The table lists the substitution energy and density of states near the Fermi level of 13 point defects in crystals that contain copper, all calculated with r2SCAN in the unnamed code.

| crystal | crystal structure | defect | substitution energy (eV) | DOS within 0.4 eV of the Fermi level (states/eV per atom) |
|---|---|---|---|---|
| CuAsS | Pnma | N-doped, cell of 24 atoms | 1.970 | 0.184 |
| Cu2GeSe3 | Imm2 | As-doped, cell of 30 atoms | 0.856 | 0.228 |
| AlCu | WC type | Li-doped, cell of 36 atoms | -0.033 | 0.231 |
| Cu2AgSn | Pmn2_1 | In-doped, cell of 32 atoms | -0.254 | 0.261 |
| Cu3Ge | P6_3/mmc | Ag-doped, cell of 24 atoms | 0.626 | 0.262 |
| CuAu | P4/mmm | Pt-doped, cell of 32 atoms | -0.346 | 0.262 |
| Cu3Pd | Cu3Au type | Au-doped, cell of 32 atoms | 0.104 | 0.308 |
| CoCuSn4 | P4/mmm | Ni-doped, cell of 24 atoms | -0.725 | 0.408 |
| LaCu7O12 | Im-3 | Pt-doped, cell of 40 atoms | -0.536 | 0.424 |
| LuCu5 | F-43m | Pt-doped, cell of 24 atoms | -1.278 | 0.444 |
| Ti2Al2Cu2PtIr | P-4m2 | Pb-doped, cell of 32 atoms | 2.242 | 0.462 |
| CuO | P4_2/mmc | H-doped, cell of 32 atoms | 2.072 | 0.503 |
| ScCu | CsCl type | W-doped, cell of 32 atoms | 2.359 | 0.734 |

Knowing the substitution energy of a crystal here tells little about its density of states near the Fermi level. W-doped ScCu has the highest substitution energy in the table, 2.359 eV, and Pt-doped LuCu5 the lowest, -1.278 eV. These energies describe neutral defects, for atoms exchanged with the pure elements.